Bulk modulus, transverse speed of sound and Young's modulus for crystals that contain carbon

Calculated values of bulk modulus, transverse speed of sound and Young's modulus for 12 crystals that contain carbon follow. Method: PET-MAD-S 1.6. Program: UPET. The mean atomic mass is not a calculated result. It follows from the formula.

| crystal | structure | bulk modulus (GPa) | transverse speed of sound (km/s) | Young's modulus (GPa) | mean atomic mass (u) |
|---|---|---|---|---|---|
| SiGeC6 | P-4m2 | 284.11 | 7.608 | 582 | 21.6 |
| GeSiC2 | I-42d | 192.95 | 5.955 | 385 | 31.2 |
| Zr2Ti2CN3 | R-3m | 248.60 | 5.108 | 401 | 41.5 |
| Ti2Nb2CN3 | I4/mmm | 264.57 | 4.462 | 343 | 41.9 |
| Ti2Ta2VC5 | R-3m | 236.82 | 4.171 | 390 | 56.9 |
| Nb4Al2CN | P-3m1 | 178.99 | 4.152 | 280 | 56.5 |
| Zr2Hf2CN2 | I-4m2 | 182.89 | 3.736 | 331 | 82.8 |
| Hf3TaC4 | Pm-3m | 235.81 | 3.598 | 411 | 95.6 |
| ZrHf4CN4 | R3m | 220.28 | 3.418 | 351 | 87.3 |
| Ta2Nb2CN3 | Cm | 274.85 | 3.386 | 338 | 75.2 |
| Hf3TaSiC | Aem2 | 160.29 | 2.823 | 257 | 126.1 |
| Ga13C2 | R-3m | 69.85 | 2.631 | 93 | 62.0 |

A higher bulk modulus mostly goes with a higher Young's modulus in this table. Compare Ta2Nb2CN3 and Hf3TaC4: bulk modulus 274.85 GPa against 235.81 GPa, Young's modulus 338 GPa against 411 GPa. Despite the higher bulk modulus, Ta2Nb2CN3 has the lower Young's modulus. SiGeC6 has the highest bulk modulus in the table (284.11 GPa), and Ga13C2 has the lowest bulk modulus (69.85 GPa).